The 19 crystals that contain sodium in the following table were each treated with PBE in SIESTA, and the table shows the calculated band gap and mean nearest-neighbour distance.

```
crystal                    band gap (eV)  mean nearest-neighbour distance (Å)
NaLiTe2 (P6_3/mmc)                  0.00                               3.0492
NaBiS2 (R-3m)                       1.48                               2.8936
CsNaCd8Sb6 (Pmmm)                   0.00                               3.0621
CsNaH2O2 (Pm)                       2.38                               1.5312
K3NaAu8 (P3m1)                      0.00                               3.0481
Na3In (I4/mmm)                      0.00                               3.4818
Cs2NaAgF6 (I4/mmm)                  0.00                               2.3543
Na2WSe4 (spinel)                    1.25                               2.5459
Na2Se (P6_3/mmc)                    1.05                               2.9824
Na8InHg3Pb4 (P-6m2)                 0.00                               3.1445
NaLiTa2O6 (R3)                      3.28                               2.0029
NaCrTeS4 (P2/m)                     0.54                               2.5372
Na2LiScF6 (Fm-3m)                   6.11                               2.1661
NaC (Immm)                          3.49                               1.9397
Na4CaCS (P-6m2)                     0.00                               2.7159
NaTl (Cmmm)                         0.00                               3.3958
NaLiSc2Se4 (P4/mmm)                 0.00                               2.6960
NaNbO3 (cubic perovskite)           1.50                               2.1554
Cs2NaLaCl6 (Fm-3m)                  4.73                               3.0094
```

Crystals with a larger band gap tend to have a smaller mean nearest-neighbour distance, although the trend is not perfect. The trend does not hold everywhere. Compare Cs2NaLaCl6 and Cs2NaAgF6, with a band gap of 4.73 eV and 0.00 eV respectively. Although Cs2NaLaCl6 has the larger band gap, its mean nearest-neighbour distance of 3.0094 Å is larger than the 2.3543 Å found for Cs2NaAgF6. The mean nearest-neighbour distance ranges from 1.5312 Å for CsNaH2O2 to 3.4818 Å for Na3In.